## Table of surface energy, band gap and mean nearest-neighbour distance for films with (110) faces that contain tellurium

In this exercise we work with 11 films with (110) faces that contain tellurium, whose surface energy, band gap and mean nearest-neighbour distance were computed at the PBEsol level in Quantum ESPRESSO.

```
crystal        crystal structure    film  surface energy (J/m²)  band gap (eV)  mean nearest-neighbour distance (Å)
ReTe2(110)                  Pa-3   9.2 Å                  0.908            0.0                                2.618
Zr5Te4(110)                 I4/m  22.8 Å                  0.591            0.0                                2.911
BaTe(110)              rock salt  14.7 Å                  0.557            1.3                                3.390
Li2GaPTe(110)             P4/mmm   7.6 Å                  0.427            0.0                                2.521
ZnTe(110)            zinc blende  17.1 Å                  0.339            1.6                                2.605
InCuTe2(110)               I-42d   4.4 Å                  0.333            0.9                                2.579
GaAgTe2(110)               I-42d   4.5 Å                  0.282            1.8                                2.583
ZnCd2Te3(110)             Cmc2_1  13.2 Å                  0.249            1.4                                2.668
TeSe(110)                 P4/mmm   8.6 Å                  0.225            0.0                                2.780
HgTe(110)            zinc blende   6.9 Å                  0.198            0.7                                2.773
HgCdTe2(110)              Pmc2_1  11.9 Å                  0.184            0.7                                2.775
```

For this set, knowing band gap tells us little about surface energy.